**Defect formation energy, maximum shift of a host atom and outward shift of the neighbours of point defects in crystals that contain carbon: calculated values**

Using UPET 0.3.1 at the PET-MAD-S 1.6 level, the defect formation energy, maximum shift of a host atom and outward shift of the neighbours were worked out for 8 point defects in crystals that contain carbon, as the table shows.

```
crystal     crystal structure                                           defect  defect formation energy (eV)  max. shift of a host atom (Å)  mean outward shift of neighbours (Å)
Ge3C                     P3m1                      C vacancy, cell of 35 atoms                           0.2                          1.598                                -0.262
Si4GeC2                   R3m       Si vacancy (site 4 of 8), cell of 41 atoms                          -0.2                          0.445                                 0.054
Sr2Sc2As2C              P-6m2                      C vacancy, cell of 27 atoms                           0.0                          0.328                                 0.328
WSiC2                     R3m                C-on-W antisite, cell of 28 atoms                           2.9                          0.311                                -0.210
ZrHf7C4N4                Fmm2       Hf vacancy (site 4 of 5), cell of 31 atoms                           4.5                          0.121                                 0.101
TiTa3C4                  Cmmm                     Ti vacancy, cell of 31 atoms                           5.4                          0.119                                 0.040
Hf3Nb2C5                 R-3m                     Nb vacancy, cell of 29 atoms                           7.2                          0.092                                 0.078
Hf4CN2                   Cmme  C-on-N antisite (site 2 of 2), cell of 28 atoms                           1.6                          0.018                                -0.011
```

The largest maximum shift of a host atom belonged to the C vacancy in Ge3C (1.598 Å), the smallest to the C-on-N antisite in Hf4CN2 (0.018 Å). Where the maximum shift of a host atom was larger, the defect formation energy was usually lower.

A counterexample came from the Hf vacancy in ZrHf7C4N4 and the C-on-N antisite in Hf4CN2: with 0.121 Å the maximum shift of a host atom of the Hf vacancy in ZrHf7C4N4 was larger than the 0.018 Å of the C-on-N antisite in Hf4CN2, but its defect formation energy of 4.5 eV was higher than 1.6 eV. The 3 crystals that contain hafnium had a mean maximum shift of a host atom of 0.077 Å, the rest one of 0.560 Å.

The energies given were for neutral defects, measured against the pure elements as the source and sink of atoms.